The table below lists the defect formation energy and gap between filled and empty levels of 9 point defects in crystals that contain selenium. All values were calculated with PBE in VASP 6.6.1.

```
crystal	crystal structure	defect	defect formation energy (eV)	gap between filled and empty levels (eV)
Cd4SeS3	P3m1	S vacancy (site 1 of 3), cell of 31 atoms	2.6	1.3
MgZnSeS	P3m1	Se vacancy (next to 4 Mg), cell of 47 atoms	3.7	1.2
ZrHfTi2Se8	Pm	Ti vacancy (site 1 of 2), cell of 23 atoms	4.5	0.1
PbSe	rock salt	H interstitial, cell of 33 atoms	1.4	0.0
Hg2SeS	P3m1	S interstitial, cell of 37 atoms	1.0	0.0
Al2In2Te3Se3	–	Te-on-In antisite (5-fold site), sheet, cell of 20 atoms	1.4	0.0
GaInTeSe	–	Ga-on-Te antisite, sheet, cell of 36 atoms	2.0	0.0
LiGaSe2	R3m	Li vacancy, cell of 27 atoms	2.8	0.0
GaInCdSe4	I-4	Li interstitial, cell of 36 atoms	-1.0	0.0
```

The defect formation energy and the gap between filled and empty levels tend to go together here. Where the defect formation energy is higher, the gap between filled and empty levels is mostly larger as well. One exception is the Ti vacancy in ZrHfTi2Se8. Its defect formation energy is higher than that of the S vacancy in Cd4SeS3 (4.5 eV against 2.6 eV), yet its gap between filled and empty levels is smaller (0.1 eV against 1.3 eV). Of the crystals listed, 3 contain indium. Their mean defect formation energy is 0.8 eV, while that of the others is 2.7 eV.

The defects are neutral, and their energies are for atoms exchanged with the pure elements.